**Band gap, net spin moment per atom and density in a set of crystals of space group C2/m that contain oxygen**

Listed here are 14 crystals of space group C2/m that contain oxygen together with their band gap, net spin moment per atom and density. The values come from r2SCAN calculations run in VASP 6.6.1. The mean atomic mass is not a result of the calculations. It follows directly from the formula.

| crystal | band gap (eV) | net moment per atom (μB) | density (g/cm³) | mean atomic mass (u) |
|---|---|---|---|---|
| CaFeClO2 | 0.8 | 1.00 | 3.32 | 33 |
| Ca2Mn3O8 | 1.9 | 0.69 | 4.13 | 29 |
| Al2FeRuO6 | 0.0 | 0.66 | 4.20 | 31 |
| FeRuBi2O6 | 0.0 | 0.60 | 8.77 | 67 |
| TaFePb2O6 | 1.3 | 0.50 | 9.70 | 75 |
| CoH4Cl2O2 | 1.5 | 0.33 | 2.55 | 18 |
| Ca2LaRuO6 | 1.0 | 0.30 | 4.96 | 42 |
| HfTaRu2O8 | 0.0 | 0.25 | 8.35 | 57 |
| Cu2As2O7 | 0.7 | 0.18 | 4.76 | 35 |
| V3IrO8 | 0.0 | 0.17 | 6.54 | 39 |
| Ti3WO8 | 0.0 | 0.17 | 5.86 | 38 |
| CrAgO2 | 1.8 | 0.00 | 6.68 | 48 |
| CrPdO2 | 0.0 | 0.00 | 7.05 | 48 |
| CrPtO2 | 0.0 | 0.00 | 10.38 | 70 |

Among these crystals, CrPtO2 has the highest density (10.38 g/cm³) and CoH4Cl2O2 the lowest (2.55 g/cm³). On the whole, the density and the mean atomic mass rise together: a higher density mostly goes with a higher mean atomic mass. For Ca2Mn3O8 and CaFeClO2, the relation is reversed. The density of Ca2Mn3O8 is higher (4.13 g/cm³ against 3.32 g/cm³), but its mean atomic mass is lower (29 u against 33 u). CaFeClO2 has heavier atoms than Ca2Mn3O8, yet it is less dense. This is explained by its volume per atom of 16.4 Å³, compared with 11.5 Å³, as density is mass over volume per atom.